**Effective electron mass and band gap for a set of crystals that contain titanium**

For 6 crystals that contain titanium, the table gives effective electron mass and band gap. The values come from WC calculations run in Elk. The structures used here had earlier been relaxed with PBEsol. Only the mean atomic mass is not calculated. It is fixed by the formula.

```
crystal      structure  electron mass (mₑ)  band gap (eV)  mean atomic mass (u)
TiPdGe    half-Heusler                1.13           0.70                 75.64
TiNiGe    half-Heusler                0.90           0.67                 59.73
Cs2TiCl6         Fm-3m                2.43           2.24                 58.49
TiPtGe    half-Heusler                0.54           0.89                105.19
BaTiO3            P4mm                0.59           1.84                 46.64
TiO2          fluorite                0.68           1.10                 26.62
```

Sorting the table by effective electron mass leaves the band gap without any clear pattern. The series TiNiGe 0.90 mₑ, TiPdGe 1.13 mₑ, TiPtGe 0.54 mₑ replaces one element by the next one down its group. The effective electron mass goes up at some steps and down at others. At the top of the range in effective electron mass stands Cs2TiCl6 with 2.43 mₑ. At the bottom stands TiPtGe with 0.54 mₑ.

Measured band gaps are usually larger than those from WC.